# Calculated estimated Vickers hardness and maximum zone-centre phonon frequency without LO shift of crystals of space group Pm

This page collects calculated estimated Vickers hardness and maximum zone-centre phonon frequency without LO shift for 15 crystals of space group Pm. The calculations were carried out in UPET 0.3.1 at the PET-OMAD-S level.

```
crystal      estimated Vickers hardness (GPa)  max. phonon at Γ, no LO shift (cm⁻¹)
Ga3In5Sb5P3                              3.42                                   310
Al3GaSb4                                 4.00                                   313
AlIn3As3P                                4.25                                   394
Ga5InSb2As4                              4.46                                   245
Si5Sn3                                   4.75                                   462
Al2Ga2SbAs3                              5.21                                   354
GaAl3As4                                 5.34                                   354
Al3InP4                                  5.68                                   436
Si5Ge6Sn                                 5.84                                   394
Ga2In2AsN3                               6.22                                   574
Ga5InAs4N2                               6.55                                   513
Al2Ga2P3N                                7.34                                   569
Si3GeSn2N8                              10.08                                   985
GaAl3N4                                 16.56                                   717
Si7SnC8                                 23.05                                   900
```

For Si7SnC8, an estimated Vickers hardness of 23.05 GPa is calculated, which is the highest in the table. The lowest estimated Vickers hardness is that of Ga3In5Sb5P3, 3.42 GPa. Crystals with a higher estimated Vickers hardness tend to have a higher maximum zone-centre phonon frequency without LO shift as well. This does not hold for every pair. Si5Ge6Sn has a higher estimated Vickers hardness than Si5Sn3 (5.84 GPa against 4.75 GPa), but a lower maximum zone-centre phonon frequency without LO shift (394 cm⁻¹ against 462 cm⁻¹).